For 10 sheets that contain sulfur, I calculated mean nearest-neighbour distance, effective electron mass and effective hole mass with LDA in SIESTA, and the table collects them.

| crystal | form | mean nearest-neighbour distance (Å) | electron mass (mₑ) | hole mass (mₑ) |
|---|---|---|---|---|
| ZrSn2S6 | 2 layers | 2.56 | 0.812 | 1.05 |
| MoS2 | 3 layers | 2.39 | 0.697 | 0.70 |
| WS2 | 2 layers | 2.39 | 0.625 | 0.80 |
| ZrS2 | 3 layers | 2.54 | 0.450 | 0.25 |
| HfS2 | single layer | 2.51 | 0.377 | 0.23 |
| HfSeS | single layer | 2.56 | 0.349 | 0.18 |
| GeSn2Se3S3 | 2 layers | 2.56 | 0.322 | 0.46 |
| SiS2 | 3 layers | 2.30 | 0.260 | 0.34 |
| GaInSeS | single layer | 2.49 | 0.185 | 0.27 |
| In2SeS | 2 layers | 2.58 | 0.156 | 1.77 |

In2SeS has the largest mean nearest-neighbour distance here (2.58 Å), and SiS2 the smallest (2.30 Å). No clear trend links effective electron mass to mean nearest-neighbour distance in this set.